Table: mean nearest-neighbour distance and formation energy for crystals of space group R32 that contain silver

Below are 11 crystals of space group R32 that contain silver with their mean nearest-neighbour distance and formation energy. The values were calculated with PBEsol, using VASP. For completeness: the mean atomic mass is derived from the formula alone.

| crystal | mean nearest-neighbour distance (Å) | mean atomic mass (u) | formation energy (eV/atom) |
|---|---|---|---|
| AgP2HO6 | 1.77 | 27 | -0.8871 |
| NbAg2AsO6 | 1.86 | 48 | -0.9959 |
| GaAg3O3 | 1.95 | 63 | -0.4373 |
| LiAgOs2O6 | 1.98 | 59 | -0.9886 |
| LiAgSb2O6 | 2.03 | 45 | -1.3551 |
| LiAgBi2O6 | 2.08 | 63 | -0.9450 |
| Ag3SBr | 2.53 | 87 | -0.1486 |
| InAg5 | 2.89 | 109 | -0.0534 |
| Ag5Sn | 2.90 | 110 | -0.0373 |
| Ag5Sb | 2.91 | 110 | 0.0209 |
| Mg5Ag | 3.04 | 38 | -0.0631 |

Crystals with a higher formation energy mostly have a larger mean nearest-neighbour distance as well, though not without exceptions. AgP2HO6 and LiAgSb2O6 go against this. The formation energy of AgP2HO6 is higher (-0.8871 eV/atom against -1.3551 eV/atom), but its mean nearest-neighbour distance is smaller (1.77 Å against 2.03 Å). GaAg3O3 is another exception. Its formation energy is higher than that of LiAgBi2O6 (-0.4373 eV/atom against -0.9450 eV/atom), yet its mean nearest-neighbour distance is smaller (1.95 Å against 2.08 Å). The mean nearest-neighbour distance is largest for Mg5Ag (3.04 Å) and smallest for AgP2HO6 (1.77 Å).